# Calculated values of defect formation energy and outward shift of the neighbours across point defects in crystals that contain phosphorus

For 6 point defects in crystals that contain phosphorus, we calculated the defect formation energy and outward shift of the neighbours with PBE, using CP2K, and the results are collected in the table below.

```
crystal  crystal structure                                                     defect  defect formation energy (eV)  mean outward shift of neighbours (Å)
AlGa2P3               P3m1          Al-on-Ga antisite (site 3 of 4), cell of 48 atoms                          -0.4                                 -0.01
In3AsP2               P3m1                         P-on-As antisite, cell of 24 atoms                          -0.1                                 -0.06
Rb6AsP               P-6m2  Rb vacancy (next to 1 As, 3 P and 7 Rb), cell of 23 atoms                           0.5                                 -0.17
KInP2S7                 C2                  S vacancy (site 4 of 4), cell of 32 atoms                           0.6                                 -0.30
YPbPSe              P4/mmm                         P-on-Se antisite, cell of 32 atoms                           1.1                                 -0.11
Al4AsP3              P-43m                        As-on-Al antisite, cell of 32 atoms                           2.6                                  0.14
```

Sorting the crystals by defect formation energy brings no visible order to their outward shift of the neighbours. The values of the defect formation energy span from -0.4 eV, found for the Al-on-Ga antisite in AlGa2P3, to 2.6 eV, found for the As-on-Al antisite in Al4AsP3.